## Calculated ionisation energy and band gap of films with (110) faces

Listed: ionisation energy and band gap of 8 films with (110) faces. All values were calculated with TPSS in VASP 6.6.1. The crystal structures had been relaxed beforehand with PBEsol.

| crystal | crystal structure | film | ionisation energy (eV) | band gap (eV) |
|---|---|---|---|---|
| LiCl(110) | rock salt | 14.3 Å | 6.76 | 5.48 |
| CsCl(110) | CsCl type | 11.5 Å | 5.47 | 4.70 |
| RbH(110) | rock salt | 16.8 Å | 3.28 | 2.55 |
| K2HgO2(110) | I4/mmm | 8.3 Å | 4.11 | 2.48 |
| MgO(110) | – | 7 Å, Mg at the surface | 4.54 | 2.12 |
| AlSb(110) | zinc blende | 4.4 Å | 5.17 | 1.47 |
| Pb2SeS(110) | P4/mmm | 6.0 Å | 4.32 | 1.44 |
| CdSe(110) | zinc blende | 12.9 Å | 5.70 | 1.37 |

No tendency linking the ionisation energy to the band gap can be made out from these values. Ionisation energy: maximum for LiCl(110) (6.76 eV), minimum for RbH(110) (3.28 eV).